Films with (010) faces, with calculated ionisation energy, electron affinity and minimum direct gap

VASP was used to calculate the ionisation energy, electron affinity and minimum direct gap of 9 films with (010) faces with r2SCAN, and the results were entered in the table. Structural relaxation had been carried out earlier with a different method, PBE.

```
crystal,crystal structure,film,ionisation energy (eV),electron affinity (eV),minimum direct gap (eV)
Sn2Sb2Se5(010),Cm,8.9 Å,4.781,4.556,0.35
LiSbSe2(010),Cm,11.4 Å,5.134,4.303,0.83
YTaO4(010),P2/c,5.5 Å,7.995,2.822,5.17
Si2Ge(010),Imm2,"5.9 Å, H-capped",5.033,3.272,1.76
GeSnSb2Te5(010),Cm,6.2 Å,4.625,3.816,0.81
Al2GaP3(010),Imm2,5.8 Å,5.791,4.941,0.97
Al2Ga2InAs5(010),Cm,4.1 Å,5.621,3.563,2.10
Pb2O3(010),P2_1/c,11.5 Å,5.259,4.164,1.14
CuAsS(010),Pnma,5.7 Å,5.107,4.005,1.10
```

The largest minimum direct gap was calculated for YTaO4(010), at 5.17 eV, and the smallest minimum direct gap for Sn2Sb2Se5(010), at 0.35 eV. The table showed a tendency for crystals of larger electron affinity to have a smaller minimum direct gap.

An exception was Al2GaP3(010): its electron affinity of 4.941 eV was larger than the 3.816 eV of GeSnSb2Te5(010), yet its minimum direct gap, 0.97 eV, was larger than that of GeSnSb2Te5(010), 0.81 eV. A mean minimum direct gap of 0.66 eV was found for the 3 crystals that contain antimony, compared with 2.04 eV for the remainder.